**Table of crystals that contain lithium with their maximum zone-centre phonon frequency without LO shift and volume per atom**

Here we compare 8 crystals that contain lithium by their maximum zone-centre phonon frequency without LO shift and volume per atom. All values come from calculations with PBEsol in GPAW 26.7.0.

<table>
<tr><th>crystal</th><th>max. phonon at Γ, no LO shift (cm⁻¹)</th><th>volume per atom (Å³)</th></tr>
<tr><td>Li3P (P6_3/mmc)</td><td>488.90</td><td>14.6</td></tr>
<tr><td>LiMgPtSn (F-43m)</td><td>351.93</td><td>16.5</td></tr>
<tr><td>KLiTe (P4/nmm)</td><td>337.45</td><td>29.1</td></tr>
<tr><td>LiLa (CsCl type)</td><td>310.99</td><td>27.8</td></tr>
<tr><td>LiPtSi (half-Heusler)</td><td>434.87</td><td>15.4</td></tr>
<tr><td>LiAuCl2 (P4/mmm)</td><td>222.21</td><td>17.7</td></tr>
<tr><td>LiPt (CsCl type)</td><td>455.08</td><td>12.5</td></tr>
<tr><td>LiInCo4Se8 (F-43m)</td><td>341.25</td><td>19.1</td></tr>
</table>

The volume per atom ranges from 12.5 Å³ for LiPt to 29.1 Å³ for KLiTe. The maximum zone-centre phonon frequency without LO shift and the volume per atom tend to move in opposite directions: a higher maximum zone-centre phonon frequency without LO shift usually comes with a smaller volume per atom.

KLiTe runs against this tendency: its maximum zone-centre phonon frequency without LO shift is higher than that of LiAuCl2 (337.45 cm⁻¹ against 222.21 cm⁻¹), yet its volume per atom is larger (29.1 Å³ against 17.7 Å³). A similar maximum zone-centre phonon frequency without LO shift, 337.45 cm⁻¹ for KLiTe and 341.25 cm⁻¹ for LiInCo4Se8, does not bring a similar volume per atom. The values are 29.1 Å³ and 19.1 Å³. If we average over the 3 crystals that contain platinum, we obtain a volume per atom of 14.8 Å³. The remaining crystals give 21.7 Å³.